# Results for crystals that contain potassium: formation energy and band gap

For 11 crystals that contain potassium I calculated the formation energy and band gap with PBE, using Quantum ESPRESSO, and the following table sets out the results. The mean atomic mass in the table is not a result of the calculations. It follows directly from the formula.

| crystal | mean atomic mass (u) | formation energy (eV/atom) | band gap (eV) |
|---|---|---|---|
| KNaPbN2 (P-4m2) | 59.5 | 0.538 | 0.000 |
| CsK3Ag2BiSb (Pm) | 99.6 | -0.366 | 0.851 |
| KWN2F (P4/mmm) | 54.0 | -0.784 | 0.000 |
| KZn4AsO3 (P-6m2) | 47.1 | -0.926 | 0.000 |
| K2PtBr6 (Fm-3m) | 83.6 | -1.098 | 1.121 |
| KNaLi2I2Cl2 (R3m) | 50.1 | -1.574 | 3.433 |
| K4Br3Cl (Cmmm) | 53.9 | -1.803 | 3.981 |
| K4TaSbO6 (P3) | 46.3 | -1.853 | 3.054 |
| KNb2CuO6 (R32) | 38.4 | -2.131 | 0.299 |
| KLaHf2O6 (P4/mmm) | 63.1 | -3.238 | 3.455 |
| KScF4 (I-4m2) | 26.7 | -3.465 | 6.098 |

As a rough rule, the higher the formation energy, the smaller the band gap, with some exceptions. Compare KNaLi2I2Cl2 and KNb2CuO6. The formation energy is -1.574 eV/atom for KNaLi2I2Cl2 and -2.131 eV/atom for KNb2CuO6, the band gap 3.433 eV and 0.299 eV. Here the crystal with the higher formation energy has the larger band gap, contrary to the trend.

As a rule, the band gaps I get from PBE are smaller than those measured.